## Crystals of space group Pmn2_1: minimum optical phonon frequency and Poisson's ratio

This screening covers 6 crystals of space group Pmn2_1. For each crystal, the minimum optical phonon frequency and Poisson's ratio were computed at the LDA level using CP2K 2026.2.

```
crystal   min. optical phonon at Γ (cm⁻¹)  Poisson's ratio
Al2AsP                                 90            0.262
Al2SbAs                                62            0.258
Ge7C                                   47            0.222
GaAlSb2                                41            0.256
In2PBr                                 30            0.256
Bi2PICl2                               27            0.321
```

- The Poisson's ratio of Bi2PICl2 is the highest in this set, at 0.321. At the other end, Ge7C has a Poisson's ratio of 0.222.
- No clear trend links the Poisson's ratio to the minimum optical phonon frequency here.
- The mean Poisson's ratio is 0.280 for the 3 crystals that contain phosphorus. It is 0.245 for all other crystals listed.